## Calculated outward shift of the neighbours and maximum shift of a host atom of point defects in crystals that contain platinum

Listed here are 15 point defects in crystals that contain platinum with their outward shift of the neighbours and maximum shift of a host atom. All values were calculated with r2SCAN in the unnamed code.

| crystal | crystal structure | defect | mean outward shift of neighbours (Å) | max. shift of a host atom (Å) |
|---|---|---|---|---|
| Nb2FePtSn2 | I-42d | Nb-on-Fe antisite, cell of 24 atoms | 0.11 | 0.135 |
| Hf2AlPt2Sb | I-42d | Hf-on-Pt antisite, cell of 24 atoms | 0.09 | 0.490 |
| Pt3Sn4 | R-3m | Sn vacancy (6-fold site), cell of 27 atoms | 0.09 | 0.122 |
| ZrPt3Si4 | Pm | Pt-on-Si antisite (site 4 of 4), cell of 32 atoms | 0.07 | 0.407 |
| Pt2SiGe | P2_1/m | Si-on-Pt antisite (site 2 of 2), cell of 32 atoms | 0.02 | 0.340 |
| TiPtGe | half-Heusler | Ti-on-Pt antisite, cell of 48 atoms | 0.02 | 0.053 |
| FeNi4Pd2Pt | P4mm | Fe-on-Ni antisite (next to 4 Ni, 4 Pd and 4 Pt), cell of 32 atoms | 0.01 | 0.034 |
| ZrPtSn2Se4S4 | – | Sn-on-Se antisite (next to 1 Pt and 2 Sn), sheet, cell of 36 atoms | −0.02 | 0.611 |
| PdPt5Si5Ge | P4mm | Pt vacancy (site 5 of 5), cell of 47 atoms | −0.03 | 0.202 |
| ZnCuAgPt | Pmm2 | Zn vacancy, cell of 31 atoms | −0.03 | 0.120 |
| TiAlPt2 | P4/mmm | Ti vacancy, −1% biaxial strain in the (001) plane, cell of 47 atoms | −0.04 | 0.185 |
| MgNbPt2 | P4/mmm | Nb vacancy, cell of 31 atoms | −0.04 | 0.056 |
| Pt5Rh3 | I4/mmm | Pt vacancy (next to 8 Pt and 4 Rh), −0.5% biaxial strain in the (001) plane, cell of 31 atoms | −0.06 | 0.075 |
| PtTe2 | CdI2 type | Pt-on-Te antisite, cell of 27 atoms | −0.17 | 0.429 |
| Ti2VPt | Heusler | Pt vacancy, cell of 31 atoms | −0.19 | 0.195 |

No clear connection between maximum shift of a host atom and outward shift of the neighbours appears in these data. At 0.611 Å, the maximum shift of a host atom of the Sn-on-Se antisite in ZrPtSn2Se4S4 is the largest in the table, while the Fe-on-Ni antisite in FeNi4Pd2Pt has the smallest, 0.034 Å.